Results: band gap and mean nearest-neighbour distance of films that contain indium

Calculated values of band gap and mean nearest-neighbour distance are given for 10 films that contain indium. All calculations were carried out in the unnamed code at the r2SCAN level.

```
crystal           crystal structure    film  band gap (eV)  mean nearest-neighbour distance (Å)
MgAlInO4(11-20)                 R3m   8.3 Å            2.4                               1.9082
ZnAlInO4(11-20)                 R3m   4.9 Å            1.8                               1.8852
Al2In2S5O(100)                   C2   9.1 Å            1.3                               2.1920
Al2Ga3InSb6(010)                 Cm  19.7 Å            0.8                               2.6668
In5AsP3N(010)                  Imm2   6.1 Å            0.3                               2.4325
InSn(10-10)               NiAs type  12.0 Å            0.0                               2.9833
AlInSbN(11-20)                 P3m1   9.7 Å            0.0                               2.1089
In2Ag(101)                   I4/mcm   8.9 Å            0.0                               2.8694
ThInNi(10-10)                 P-62m  18.8 Å            0.0                               2.7990
InP(001)                  rock salt  10.9 Å            0.0                               2.6935
```

When the crystals are compared in pairs, the one with the larger mean nearest-neighbour distance usually has the smaller band gap. Compare Al2Ga3InSb6(010) and AlInSbN(11-20): the mean nearest-neighbour distance is larger for Al2Ga3InSb6(010) (2.6668 Å against 2.1089 Å), whereas the band gap of Al2Ga3InSb6(010) is larger (0.8 eV against 0.0 eV). This does not follow the tendency. The mean nearest-neighbour distances range from 1.8852 Å for ZnAlInO4(11-20) to 2.9833 Å for InSn(10-10).